**Formation energy and volume per atom across crystals that contain rhenium**

The table below collects the formation energy and volume per atom for 10 crystals that contain rhenium, computed with r2SCAN in VASP 6.6.1. One column doesn't come from the calculations at all. The mean atomic mass follows directly from each formula.

| crystal | structure | formation energy (eV/atom) | volume per atom (Å³) | mean atomic mass (u) |
|---|---|---|---|---|
| ReW2O9 | P-3m1 | -2.07 | 13.6 | 58.2 |
| MgReN2 | P6_3/mmc | -0.45 | 9.8 | 59.6 |
| CoRe2B2 | P4/mbm | -0.22 | 9.9 | 90.6 |
| RuRe2B2 | P4/mbm | -0.11 | 10.8 | 99.0 |
| Re3P | I-42m | -0.04 | 14.0 | 147.4 |
| NbRe3 | Cmmm | 0.05 | 15.5 | 162.9 |
| ZnReN2 | P6_3/mmc | 0.09 | 10.5 | 69.9 |
| Re3Si | Pm-3n | 0.22 | 14.2 | 146.7 |
| GaRe3 | I4/mmm | 0.25 | 14.6 | 157.1 |
| ZnAgRe2 | P4/mmm | 0.57 | 15.0 | 136.4 |

As a rough rule in this table, a higher mean atomic mass goes along with a larger volume per atom, with some exceptions. One exception is CoRe2B2 against ReW2O9: CoRe2B2 has the higher mean atomic mass (90.6 u against 58.2 u), yet its volume per atom is smaller, 9.9 Å³ against 13.6 Å³.